Crystals of space group Amm2 and their densities of states near the Fermi level

For 12 crystals of space group Amm2, the table gives densities of states near the Fermi level. The values come from PBEsol calculations run in GPAW. The structures used here had earlier been relaxed with PBE. Only the mean atomic mass is not calculated. It is fixed by the formula.

<table>
<tr><th>crystal</th><th>mean atomic mass (u)</th><th>DOS within 0.2 eV of the Fermi level (states/eV per atom)</th></tr>
<tr><td>Nb2Co3Mo3</td><td>81.3</td><td>1.28</td></tr>
<tr><td>LaZrGa2Pb2</td><td>130.7</td><td>0.65</td></tr>
<tr><td>HfTiGe2</td><td>92.9</td><td>0.47</td></tr>
<tr><td>LuCoC2</td><td>64.5</td><td>0.40</td></tr>
<tr><td>Hf3VCN3</td><td>80.1</td><td>0.39</td></tr>
<tr><td>Mg4SiGe3</td><td>42.9</td><td>0.37</td></tr>
<tr><td>In3AuAs3P</td><td>99.6</td><td>0.35</td></tr>
<tr><td>In3TlBi3Sb</td><td>162.2</td><td>0.32</td></tr>
<tr><td>Zn3GaPt3Sn</td><td>121.2</td><td>0.31</td></tr>
<tr><td>Ni4Pt2Si3</td><td>78.8</td><td>0.24</td></tr>
<tr><td>Cd2TeSe</td><td>107.8</td><td>0.19</td></tr>
<tr><td>AlB3SbP3</td><td>34.3</td><td>0.17</td></tr>
</table>

In this table, density of states near the Fermi level and mean atomic mass show no clear relation. Of all entries, Nb2Co3Mo3 has the highest density of states near the Fermi level (1.28 states/eV per atom) and AlB3SbP3 the lowest (0.17 states/eV per atom).